How crystals that contain manganese compare in volume per atom and elastic constant C33

Using SevenNet-l3i5 as implemented in SevenNet 0.13.0, we computed the volume per atom and elastic constant C33 of 17 crystals that contain manganese, and the table shows them side by side. No calculation is behind the mean atomic mass. The formula of each crystal determines it.

```
crystal     structure  volume per atom (Å³)  mean atomic mass (u)  C33 (GPa)
VMnB2O6           R-3                   9.7                 22.35        151
MnCr4FeB4        P4/m                   8.9                 36.20        425
SrMnTeO6         P312                  14.0                 40.68        103
V2Mn2SiGe        P4mm                  13.0                 52.08        404
MnFe3CoNi3      P-4m2                  11.0                 57.19        149
MnCoNi           I4mm                  11.0                 57.52        215
Mn2CdNi4Si       R-3m                  12.6                 60.64        125
MnCrSe2        P4/mmm                  19.1                 66.22         87
MnCd4S5          P3m1                  25.4                 66.49         86
MnCd2SeS2        P3m1                  26.1                 70.47         85
ZrHfMn2Si2      P-62m                  15.3                 72.63        142
MnFe3CoPd3      P-4m2                  13.0                 75.08         80
MnCoNi3Pd3      P-4m2                  13.0                 76.15        239
Mn2CoPt        P4/mmm                  13.7                 90.97        194
MnZnTe2          P312                  24.2                 93.88         60
Mn2HgTe2Se       P3m1                  31.1                107.44         68
MnPtGe       P6_3/mmc                  15.3                107.55        100
```

The highest elastic constant C33 in the table belongs to MnCr4FeB4, at 425 GPa, and the lowest elastic constant C33 to MnZnTe2, at 60 GPa. Sorting the table by volume per atom reveals a broad trend: crystals with a larger volume per atom mostly have a lower elastic constant C33. One pair that goes against it is ZrHfMn2Si2 and MnFe3CoPd3. Although ZrHfMn2Si2 has the larger volume per atom, 15.3 Å³ compared with 13.0 Å³, its elastic constant C33 of 142 GPa is higher than the 80 GPa of MnFe3CoPd3. V2Mn2SiGe and VMnB2O6 also go against the trend: V2Mn2SiGe has the larger volume per atom, 13.0 Å³ against 9.7 Å³, yet its elastic constant C33 is higher than that of VMnB2O6, 404 GPa against 151 GPa. A mean elastic constant C33 of 77 GPa for the 3 crystals that contain tellurium stands against 177 GPa for all the others.